**Density and mean nearest-neighbour distance in crystals of four elements**

Here we compare density and mean nearest-neighbour distance for 12 crystals of four elements. The values come from calculations with PBE, run in CP2K.

```
crystal,density (g/cm³),mean nearest-neighbour distance (Å)
AlGa2InO6 (Cm),5.39,1.91
Ta3NbV2N6 (P321),10.58,2.06
Ca2TiRuO6 (I4/m),4.62,2.06
Zr2NbSnO8 (P-4m2),6.14,2.06
NaLaSn2O6 (Amm2),5.93,2.17
Sc4AlInN6 (Cm),4.97,2.20
Zr2Ge2SnC (I-4m2),5.23,2.43
HfPdRuSi2 (I-4m2),9.41,2.48
Ti2PtWSi4 (Pm),8.11,2.49
ScGaGeS4 (I-4m2),3.74,2.53
Zr2TaWSi4 (Pmmm),8.26,2.62
TiWSnTe6 (Cm),6.81,2.80
```

Of all the crystals here, TiWSnTe6 has the largest mean nearest-neighbour distance. Its value is 2.80 Å. The smallest mean nearest-neighbour distance is that of AlGa2InO6, 1.91 Å. Compare mean nearest-neighbour distance with density. No clear pattern emerges in this table.